Using the unnamed code with r2SCAN+rVV10, the volume per atom and density of states near the Fermi level were calculated for 13 crystals of space group P-3m1, and the results are collected in the table below. The mean atomic mass in the table is not a result of the calculations. It follows directly from the formula of each crystal.

| crystal | volume per atom (Å³) | DOS within 0.2 eV of the Fermi level (states/eV per atom) | mean atomic mass (u) |
|---|---|---|---|
| AlNi2 | 11.13 | 0.56 | 48.1 |
| Al3CoNi2 | 11.53 | 0.64 | 42.9 |
| Al3Ni2Rh | 12.26 | 0.54 | 50.2 |
| Al3Co2 | 13.28 | 0.75 | 39.8 |
| AlBP2 | 13.81 | 0.26 | 24.9 |
| GaBP2 | 14.37 | 0.28 | 35.6 |
| Al3Ru2 | 15.24 | 0.34 | 56.6 |
| Ti2CCl2 | 15.40 | 0.29 | 35.7 |
| InBP2 | 16.91 | 0.32 | 46.9 |
| Ga2CuS4 | 19.55 | 0.37 | 47.3 |
| Zn2PbSe2S | 20.71 | 0.04 | 88.0 |
| In2Ge2S5 | 21.99 | 0.18 | 59.5 |
| Ge2Sb2Te5 | 29.95 | 0.10 | 114.1 |

Ge2Sb2Te5 has the largest volume per atom in the table (29.95 Å³), while the smallest volume per atom belongs to AlNi2 (11.13 Å³). The volume per atom and the density of states near the Fermi level tend to move in opposite directions, so a larger volume per atom usually comes with a lower density of states near the Fermi level. Ga2CuS4 departs from this tendency: its volume per atom is larger than that of AlBP2 (19.55 Å³ against 13.81 Å³), yet its density of states near the Fermi level is higher (0.37 states/eV per atom against 0.26 states/eV per atom). For AlBP2 13.81 Å³, GaBP2 14.37 Å³, InBP2 16.91 Å³, where only one element is replaced by the next one down its group, the volume per atom goes up with each step. Taking only the 6 crystals that contain aluminium, the mean volume per atom comes out as 12.88 Å³, compared with 19.84 Å³ for the remaining ones.